### Calculated volume per atom and density for crystals of two elements

We run PBE calculations in VASP on 20 crystals of two elements and collect their volume per atom and density in the table below. The mean atomic mass in the table doesn't come from the calculations. We get it straight from the formula.

```
crystal    structure  volume per atom (Å³)  density (g/cm³)  mean atomic mass (u)
Li2B          P4/mmm                  11.9             1.15                   8.2
CO         CsCl type                   7.8             3.00                  14.0
Li3P2          P-3m1                  15.7             1.75                  16.6
B2P         I4_1/amd                  10.4             2.81                  17.5
SiF2        fluorite                  13.4             2.73                  22.0
Si3S           Im-3m                  16.1             3.00                  29.1
Al3P5          Pm-3m                  16.1             3.05                  29.5
Rb2H3          P-3m1                  25.2             2.30                  34.8
Al2Co    cubic Laves                  13.9             4.49                  37.6
Si3As       P6_3/mmc                  17.6             3.76                  39.8
ZrF2              P1                  15.8             4.53                  43.1
Ca2Se          F-43m                  35.0             2.52                  53.0
SnS3      Cu3Au type                  19.6             4.55                  53.7
Ni2Cu       P6_3/mmc                  11.2             8.91                  60.3
NbP        CsCl type                  15.0             6.85                  61.9
Ga3Se         I4/mmm                  21.0             5.71                  72.0
Sc3Re          Fm-3m                  19.7             6.77                  80.3
Ba3Rh     Cu3Au type                  38.0             5.63                 128.7
Ag2Au          Pn-3m                  36.1             6.33                 137.6
Hf4Cl         P6/mmm                  25.5             9.78                 149.9
```

If we compare any two crystals, the one with the higher mean atomic mass most often has the larger volume per atom as well. Ni2Cu breaks this: its mean atomic mass is 60.3 u against 29.1 u for Si3S, so it has the higher mean atomic mass, yet its volume per atom of 11.2 Å³ is smaller than the 16.1 Å³ of Si3S. Ca2Se and SnS3 have almost the same mean atomic mass, 53.0 u and 53.7 u, but their volume per atom differs clearly: 35.0 Å³ against 19.6 Å³.